## Sheets that contain germanium compared by band gap and mean nearest-neighbour distance

For 13 sheets that contain germanium, we calculated the band gap and mean nearest-neighbour distance with PBEsol, using VASP 6.6.1, and collect the results here.

<table>
<tr><th>crystal</th><th>band gap (eV)</th><th>mean nearest-neighbour distance (Å)</th></tr>
<tr><td>Sc2GeSe4</td><td>0.0</td><td>2.616</td></tr>
<tr><td>Hf2GeSnO6</td><td>3.1</td><td>2.044</td></tr>
<tr><td>MgGe5O6</td><td>2.1</td><td>2.012</td></tr>
<tr><td>GeSn3Te2Se4S2</td><td>0.0</td><td>2.610</td></tr>
<tr><td>Sc2GeTe2Se2</td><td>0.0</td><td>2.714</td></tr>
<tr><td>MgGe3O4</td><td>2.1</td><td>2.003</td></tr>
<tr><td>CdGeSe2</td><td>0.2</td><td>2.579</td></tr>
<tr><td>Ge2BrN</td><td>0.8</td><td>2.161</td></tr>
<tr><td>Ge2SnTeSe3S2</td><td>0.0</td><td>2.528</td></tr>
<tr><td>GeSn3Se6S2</td><td>0.5</td><td>2.566</td></tr>
<tr><td>MgGeSn4O6</td><td>2.4</td><td>2.078</td></tr>
<tr><td>Ge5SnS6</td><td>1.3</td><td>2.397</td></tr>
<tr><td>GeSnPbS4</td><td>0.0</td><td>2.589</td></tr>
</table>

The largest mean nearest-neighbour distance in the table belongs to Sc2GeTe2Se2 (2.714 Å), the smallest to MgGe3O4 (2.003 Å). Crystals with a larger band gap tend to have a smaller mean nearest-neighbour distance. Despite a band gap of 3.1 eV, larger than the 2.1 eV of MgGe3O4, Hf2GeSnO6 has a mean nearest-neighbour distance of 2.044 Å, which is larger than the 2.003 Å of MgGe3O4.